Crystals that contain oxygen: minimum direct gap and mean nearest-neighbour distance

Calculations with PW91 in ABINIT give the minimum direct gap and mean nearest-neighbour distance of the 8 crystals that contain oxygen shown in the table.

| crystal | structure | minimum direct gap (eV) | mean nearest-neighbour distance (Å) |
|---|---|---|---|
| SiO2 | rutile | 5.2 | 1.769 |
| KNbO3 | Amm2 | 3.0 | 2.078 |
| ZrTiO4 | I-4m2 | 2.5 | 1.996 |
| ZnO | rock salt | 2.1 | 2.159 |
| PbTiO3 | cubic perovskite | 1.7 | 2.145 |
| GeO2 | rutile | 1.2 | 1.901 |
| ZnO | wurtzite | 0.8 | 1.994 |
| SnO2 | rutile | 0.7 | 2.085 |

The mean nearest-neighbour distance ranges from 1.769 Å for SiO2 to 2.159 Å for ZnO (rock salt). Plotting the mean nearest-neighbour distance against the minimum direct gap for these entries gives no recognizable trend. The series SiO2 1.769 Å, GeO2 1.901 Å, SnO2 2.085 Å varies only one element down a group of the periodic table. The mean nearest-neighbour distance rises at every step.